The density and mean nearest-neighbour distance of crystals of four elements

Using PBE+D3(BJ) in VASP 6.6.1, the density and mean nearest-neighbour distance were calculated for 10 crystals of four elements, and these values make up the table below. The column for mean atomic mass follows from the formula alone and is therefore not a calculated result.

```
crystal      structure  mean atomic mass (u)  density (g/cm³)  mean nearest-neighbour distance (Å)
Ga2CdPbO6        P-3m1                    56             7.27                                2.029
ScPTe2S2            C2                    66             4.10                                2.277
GaInAsN           P3m1                    68             5.93                                2.193
Ta2WMoS8          P3m1                    75             6.87                                2.434
Hf2BrN2Cl          R3m                    83             7.90                                2.343
TaWSeS3             Pm                    90             7.96                                2.443
CuAu2Br2Cl        P3m1                   109             8.74                                2.684
Mg4Pb2I11Br         Pm                   110             5.17                                2.990
PrBiTe2Cl2        P4mm                   113             6.84                                2.924
BiSbTe2Se          R3m                   133             7.19                                3.018
```

The two ends of the range of mean nearest-neighbour distance are BiSbTe2Se, with the largest mean nearest-neighbour distance of 3.018 Å, and Ga2CdPbO6, with the smallest mean nearest-neighbour distance of 2.029 Å. Crystals with a higher mean atomic mass tend to have a larger mean nearest-neighbour distance as well, although this is a general tendency and not a strict rule. An example that breaks the trend is GaInAsN, whose mean atomic mass of 68 u is higher than the 66 u of ScPTe2S2, but whose mean nearest-neighbour distance of 2.193 Å is smaller than the 2.277 Å of ScPTe2S2.